# Films with (11-20) faces: surface energy and mean nearest-neighbour distance

The table below lists the surface energy and mean nearest-neighbour distance of 14 films with (11-20) faces, all of which were calculated with PET-MAD-S 1.6+D3(BJ) in UPET 0.3.1.

| crystal | crystal structure | film | surface energy (J/m²) | mean nearest-neighbour distance (Å) |
|---|---|---|---|---|
| ZnInAsSe(11-20) | R3m | 16.7 Å | 0.596 | 2.471 |
| CdHg4Te5(11-20) | R3m | 6.9 Å | 0.335 | 2.786 |
| ZnCd2Te3(11-20) | P3m1 | 6.8 Å | 0.421 | 2.692 |
| Cd2PCl(11-20) | P3m1 | 6.4 Å | 0.417 | 2.486 |
| Zn2TeSe(11-20) | R3m | 4.2 Å | 0.422 | 2.430 |
| ScInCdO4(11-20) | R3m | 6.8 Å | 1.281 | 2.072 |
| CdHgTeS(11-20) | P3m1 | 6.7 Å | 0.304 | 2.537 |
| GaIn3N4(11-20) | R3m | 3.4 Å | 1.363 | 1.960 |
| Ga5SbAs4(11-20) | R3m | 8.3 Å | 0.758 | 2.452 |
| AlGaIn2P4(11-20) | P3m1 | 10.1 Å | 0.822 | 2.402 |
| ZnSiN2(11-20) | P3m1 | 4.6 Å | 1.745 | 1.743 |
| MgCd2O3(11-20) | P3m1 | 8.7 Å | 1.137 | 2.031 |
| CaCd2As2(11-20) | P-3m1 | 6.6 Å | 0.959 | 2.727 |
| GaInSb2(11-20) | P3m1 | 6.7 Å | 0.567 | 2.678 |

In most cases, the crystals with a higher surface energy are the ones whose mean nearest-neighbour distance is smaller, so the two properties tend to change in opposite directions. When CaCd2As2(11-20) and Zn2TeSe(11-20) are compared, the tendency is reversed: CaCd2As2(11-20) has the higher surface energy, 0.959 J/m² against 0.422 J/m², yet its mean nearest-neighbour distance is larger, 2.727 Å against 2.430 Å.